## Table of minimum direct gap, surface energy and ionisation energy for films that contain aluminium

The following table summarises minimum direct gap, surface energy and ionisation energy for 10 films that contain aluminium. The values were computed in GPAW at the r2SCAN level.

| crystal | crystal structure | film | minimum direct gap (eV) | surface energy (J/m²) | ionisation energy (eV) |
|---|---|---|---|---|---|
| InAlSb2(11-20) | P3m1 | 4.5 Å | 1.7 | 0.42 | 5.42 |
| AlSiP3(001) | Pnma | 6.1 Å | 1.7 | 0.48 | 5.33 |
| Al4SbAs3(010) | Cm | 10.3 Å | 1.3 | 0.76 | 5.44 |
| AlInAsP(100) | Pmn2_1 | 10.2 Å | 1.4 | 0.78 | 5.59 |
| Al4GaAs5(010) | Cm | 6.0 Å | 0.9 | 0.88 | 5.59 |
| AlP(11-20) | wurtzite | 11.6 Å | 2.2 | 0.94 | 6.02 |
| AlInO3(11-20) | R3m | 8.1 Å | 2.1 | 1.48 | 6.70 |
| Al2B3As5(100) | C2 | 12.4 Å | 1.1 | 1.56 | 4.78 |
| Al2Si2O7(001) | C2/c | 4.4 Å | 4.5 | 1.63 | 6.46 |
| Al4GeO8(001) | C2/m | 15.1 Å | 2.8 | 1.69 | 6.87 |

At the ends of the range of the minimum direct gap stand Al2Si2O7(001) (4.5 eV) and Al4GaAs5(010) (0.9 eV). A higher ionisation energy mostly goes with a larger minimum direct gap. An exception is seen for Al4GaAs5(010) and AlSiP3(001): Al4GaAs5(010) has the higher ionisation energy of the two (5.59 eV against 5.33 eV), yet its minimum direct gap is smaller (0.9 eV against 1.7 eV).